This screening covers 9 aluminium-doped crystals that contain germanium. For each crystal, the distance to the site's neighbours, change in volume per atom and substitution energy were computed at the PET-OMat-S level using UPET.

| crystal | crystal structure | defect | mean distance to neighbours (Å) | change in volume (%) | substitution energy (eV) |
|---|---|---|---|---|---|
| Si3Ge3N8 | P31c | Al-doped, cell of 28 atoms | 1.853 | 1.780 | 0.8 |
| SiGeN2O | Cm | Al-doped, cell of 30 atoms | 1.827 | 1.941 | 0.7 |
| Si5GeN8 | Pm | Al-doped, cell of 28 atoms | 1.854 | 1.707 | 0.7 |
| Si9Ge | R3m | Al-doped, cell of 40 atoms | 2.423 | 0.865 | 0.7 |
| SiGe3 | P3m1 | Al-doped, cell of 36 atoms | 2.481 | 0.607 | 0.1 |
| W3Si5Ge | Cm | Al-doped, cell of 27 atoms | 2.666 | 0.536 | 0.1 |
| Si5GeSn2 | R3m | Al-doped, cell of 32 atoms | 2.482 | 0.779 | 0.1 |
| SiGe5Sn2 | I-4 | Al-doped, cell of 32 atoms | 2.486 | 0.593 | 0.0 |
| BaGeB2O6 | R-3 | Al-doped, cell of 70 atoms | 1.930 | -0.216 | -2.8 |

- There is an inverse tendency between change in volume per atom and distance to the site's neighbours. Crystals with a larger change in volume per atom mostly show a smaller distance to the site's neighbours.
- Compare Al-doped Si5GeSn2 with Al-doped BaGeB2O6. The change in volume per atom is 0.779 % for Al-doped Si5GeSn2 and -0.216 % for Al-doped BaGeB2O6. The distance to the site's neighbours, however, is 2.482 Å for Al-doped Si5GeSn2 and 1.930 Å for Al-doped BaGeB2O6, so that of Al-doped Si5GeSn2 is larger.
- Of all crystals listed, Al-doped W3Si5Ge has the largest distance to the site's neighbours (2.666 Å). Al-doped SiGeN2O has the smallest distance to the site's neighbours (1.827 Å).